# Band gap and mean nearest-neighbour distance calculated for crystals that contain zinc

Using VASP, the band gap and mean nearest-neighbour distance were calculated at the PBE+D3(BJ) level for 11 crystals that contain zinc, and the values are summarised in the following table. Mean atomic masses were computed from the chemical formulae and do not depend on the calculations.

```
crystal   structure  mean atomic mass (u)  band gap (eV)  mean nearest-neighbour distance (Å)
ZnSnN2        P-6m2                 53.03            0.0                                1.994
ZnHgBiI        P3m1                150.46            0.0                                2.782
ZnS       rock salt                 48.72            0.0                                2.518
ZnSnO3          R3m                 46.42            0.0                                2.049
ZnSn2O3      P4/nmm                 58.47            0.0                                2.174
ZnGeN2        P-6m2                 41.51            0.0                                1.879
ZnTe      rock salt                 96.49            0.0                                2.837
MgZnAsCl       P3m1                 50.01            0.0                                2.465
ZnIn2S4      P6_3mc                 60.47            0.3                                2.445
Zn2TeS         P3m1                 72.60            0.3                                2.411
ZnO           Pm-3n                 40.69            1.0                                1.993
```

Values of the mean nearest-neighbour distance range from 1.879 Å for ZnGeN2 to 2.837 Å for ZnTe. The mean nearest-neighbour distance and the mean atomic mass broadly increase together across the table. The comparison of ZnS with ZnSn2O3 runs counter to this trend. Although ZnS has the larger mean nearest-neighbour distance of the two (2.518 Å against 2.174 Å), its mean atomic mass is lower (48.72 u against 58.47 u).

Measured band gaps are usually larger than those calculated with PBE+D3(BJ).